The table lists c-axis thermal expansion coefficient at 300 K and lattice thermal conductivity at 300 K for 8 crystals that contain oxygen. All values were calculated with PBEsol in VASP.

```
crystal           c-axis thermal expansion coefficient at 300 K (×10⁻⁶/K)  lattice thermal conductivity at 300 K (W/(m K))
SnO2 (rutile)                                                           4                                             38.4
GaAgO2 (R-3m)                                                           4                                             23.2
LuPO4 (I4_1/amd)                                                        5                                             14.5
CaMgO2 (R-3m)                                                          11                                             15.0
MgZnO2 (R-3m)                                                          12                                             10.7
ZrHfO4 (I4_1/a)                                                        14                                              3.8
KScO2 (R-3m)                                                           15                                              9.2
NaTlO2 (R-3m)                                                          25                                              5.4
```

On the whole, the c-axis thermal expansion coefficient at 300 K drops as the lattice thermal conductivity at 300 K rises. One exception involves CaMgO2 and LuPO4. Of the two, CaMgO2 has the higher lattice thermal conductivity at 300 K, 15.0 W/(m K) to 14.5 W/(m K). Its c-axis thermal expansion coefficient at 300 K, at 11 ×10⁻⁶/K, is larger than the 5 ×10⁻⁶/K of LuPO4. The highest lattice thermal conductivity at 300 K belongs to SnO2. The lowest belongs to ZrHfO4.